The table below lists the minimum optical phonon frequency, band gap and maximum zone-centre phonon frequency without LO shift of 6 crystals of space group P-1 that contain oxygen. All values were calculated with r2SCAN in the unnamed plane-wave code.

```json
[
  {"crystal": "LiGaMo2O8", "min. optical phonon at Γ (cm⁻¹)": 70.7, "band gap (eV)": 4.0, "max. phonon at Γ, no LO shift (cm⁻¹)": 995},
  {"crystal": "NbAlO4", "min. optical phonon at Γ (cm⁻¹)": 86.8, "band gap (eV)": 3.2, "max. phonon at Γ, no LO shift (cm⁻¹)": 977},
  {"crystal": "NbBiO4", "min. optical phonon at Γ (cm⁻¹)": 48.4, "band gap (eV)": 3.0, "max. phonon at Γ, no LO shift (cm⁻¹)": 886},
  {"crystal": "NbAsO4", "min. optical phonon at Γ (cm⁻¹)": 68.5, "band gap (eV)": 2.6, "max. phonon at Γ, no LO shift (cm⁻¹)": 928},
  {"crystal": "TaVO5", "min. optical phonon at Γ (cm⁻¹)": 73.3, "band gap (eV)": 2.0, "max. phonon at Γ, no LO shift (cm⁻¹)": 958},
  {"crystal": "Ba2LaRuO6", "min. optical phonon at Γ (cm⁻¹)": 45.7, "band gap (eV)": 1.0, "max. phonon at Γ, no LO shift (cm⁻¹)": 739}
]
```

As a rule, crystals with a higher maximum zone-centre phonon frequency without LO shift also have a larger band gap, though the rule does not hold in every case. We can see an exception when we compare TaVO5 with NbBiO4. TaVO5 has the higher maximum zone-centre phonon frequency without LO shift (958 cm⁻¹ against 886 cm⁻¹), and yet its band gap of 2.0 eV is smaller than the 3.0 eV of NbBiO4. Among these crystals, the band gap is largest for LiGaMo2O8, where it reaches 4.0 eV. It is smallest for Ba2LaRuO6, at 1.0 eV.